A table of band gaps for crystals of space group Pmm2 that contain oxygen

This table summarizes band gaps of 16 crystals of space group Pmm2 that contain oxygen, as computed at the PBEsol level with FLEUR MaX-R8.1. Unlike the other columns, the mean atomic mass comes from the formula alone.

| crystal | band gap (eV) | mean atomic mass (u) |
|---|---|---|
| BaSrZrTiO6 | 2.5 | 46.00 |
| BaSrTi2O6 | 1.8 | 41.67 |
| RbLiTa2O6 | 2.1 | 55.03 |
| BaSrTiSnO6 | 2.8 | 48.75 |
| MgZn3O4 | 1.2 | 35.56 |
| SrTi2PbO6 | 2.1 | 48.65 |
| Li2CdSiO4 | 1.6 | 27.30 |
| Na2MgGeO4 | 0.4 | 25.86 |
| BaTi2PbO6 | 1.8 | 53.63 |
| Na2ZnGeO4 | 0.0 | 31.00 |
| Na2HgGeO4 | 0.0 | 47.90 |
| HfTiPb2O6 | 2.3 | 73.68 |
| NaLiCdSiO4 | 0.4 | 29.30 |
| BaSrHfTiO6 | 2.5 | 54.73 |
| Na2CdGeO4 | 0.0 | 36.88 |
| BaSrZr2O6 | 3.2 | 50.34 |

Where the band gap is larger, the mean atomic mass is usually higher too. Compared with BaTi2PbO6, BaSrZrTiO6 has a larger band gap (2.5 eV versus 1.8 eV) and yet a lower mean atomic mass (46.00 u versus 53.63 u). An additional deviation involves Li2CdSiO4 and Na2HgGeO4. Despite a larger band gap of 1.6 eV against 0.0 eV for Na2HgGeO4, Li2CdSiO4 has a mean atomic mass of 27.30 u, which is lower than the value of 47.90 u for Na2HgGeO4. Crystals that contain sodium (5 in total) have a mean band gap of 0.2 eV, against 2.2 eV for the others.

With PBEsol, calculated band gaps tend to fall below measured values.